# Worked example: band gaps of crystals of three elements

Using VASP 6.6.1 at the r2SCAN0 level, we computed the band gaps of 8 crystals of three elements. The table collects these results. The crystal structures had been relaxed with PBE before these calculations. The mean atomic mass in the table is not a result of the calculations. It follows from the formula alone.

| crystal | structure | mean atomic mass (u) | band gap (eV) |
|---|---|---|---|
| Sc5InN6 | Cmmm | 35.3 | 2.450 |
| InAlN2 | P-6m2 | 42.5 | 2.709 |
| Mg6SiO8 | P6_3mc | 20.1 | 3.072 |
| CsCdCl3 | cubic perovskite | 70.3 | 4.286 |
| Na2SnCl6 | Fm-3m | 41.9 | 4.628 |
| HfTiO4 | P-4m2 | 48.4 | 4.976 |
| YTaO4 | Cmmm | 55.6 | 5.249 |
| LaLuO3 | I4/mcm | 72.4 | 5.489 |

Compare the band gap with the mean atomic mass: where one is larger, the other is usually higher too. HfTiO4 and CsCdCl3 go against this. The band gap is larger for HfTiO4 (4.976 eV) than for CsCdCl3 (4.286 eV), whereas the mean atomic mass of HfTiO4, 48.4 u, is lower than that of CsCdCl3, 70.3 u. The band gap is largest for LaLuO3, at 5.489 eV, and smallest for Sc5InN6, at 2.450 eV. Among the crystals that contain oxygen, 4 in number, the band gap averages 4.697 eV. The other crystals average 3.518 eV.